Calculations with PBE in FLEUR gave minimum direct gaps for 11 crystals that contain scandium. The results are listed below. The structures used here come from a relaxation with PBEsol. That step came first. The mean atomic mass follows directly from the formula. It was not calculated.

```
crystal,structure,mean atomic mass (u),minimum direct gap (eV)
KScO2,R-3m,29.0,4.158
ScAlO3,R-3c,24.0,3.985
Sc2O3,P-3m1,27.6,3.923
ScGaO3,P6_3/mmc,32.5,3.098
Sc2GaN3,Immm,33.6,1.729
Sc4InN5,I4/m,36.5,1.502
Sc4GaN5,R-3m,32.0,1.340
YSc3GaN5,R3m,36.4,1.249
YScAl2N4,R3m,30.5,1.243
ScNiBi,half-Heusler,104.2,1.062
Sc2GaN3,P-6m2,33.6,0.888
```

KScO2 has the largest minimum direct gap in the table, 4.158 eV. The smallest minimum direct gap belongs to Sc2GaN3 (P-6m2), with 0.888 eV. Sorted by mean atomic mass, the crystals show a mostly falling minimum direct gap. A crystal with a higher mean atomic mass usually has a smaller minimum direct gap. Compare Sc2GaN3 (Immm) and YScAl2N4. For Sc2GaN3 (Immm), the mean atomic mass is 33.6 u, for YScAl2N4 it is 30.5 u. So the mean atomic mass of Sc2GaN3 (Immm) is higher. But the minimum direct gap of Sc2GaN3 (Immm), 1.729 eV, is larger than that of YScAl2N4, 1.243 eV. ScGaO3 and Sc4GaN5 have nearly the same mean atomic mass, 32.5 u and 32.0 u. Their minimum direct gap differs clearly: 3.098 eV against 1.340 eV.